Computed volume per atom and density across crystals of space group I4/m that contain tantalum

Calculations with MACE-MPA-0 in MACE 0.3.16 gave the volume per atom and density of 10 crystals of space group I4/m that contain tantalum, which are listed here. The mean atomic mass in the table is taken from the chemical formula, not from the calculations.

| crystal | volume per atom (Å³) | density (g/cm³) | mean atomic mass (u) |
|---|---|---|---|
| Ca2TiTaO6 | 12.172 | 5.525 | 40.5 |
| Sr2YTaO6 | 14.605 | 6.152 | 54.1 |
| Ca2TaRuO6 | 12.292 | 6.190 | 45.8 |
| Sr2TaInO6 | 13.903 | 6.772 | 56.7 |
| Sr2TaGaO6 | 12.691 | 6.829 | 52.2 |
| Ba2TaBiO6 | 16.316 | 7.741 | 76.1 |
| ScTaPb2O6 | 13.754 | 8.889 | 73.6 |
| TiTaPb2O6 | 13.221 | 9.284 | 73.9 |
| TaFePb2O6 | 13.285 | 9.339 | 74.7 |
| ZrTa4 | 19.161 | 14.126 | 163.0 |

Where the mean atomic mass is higher, the volume per atom is usually larger as well. The tendency does not hold for TiTaPb2O6 and Sr2YTaO6. Although TiTaPb2O6 has the higher mean atomic mass, 73.9 u compared with 54.1 u, its volume per atom of 13.221 Å³ is smaller than the 14.605 Å³ of Sr2YTaO6. ZrTa4 shows the largest volume per atom, 19.161 Å³, while Ca2TiTaO6 shows the smallest volume per atom, 12.172 Å³.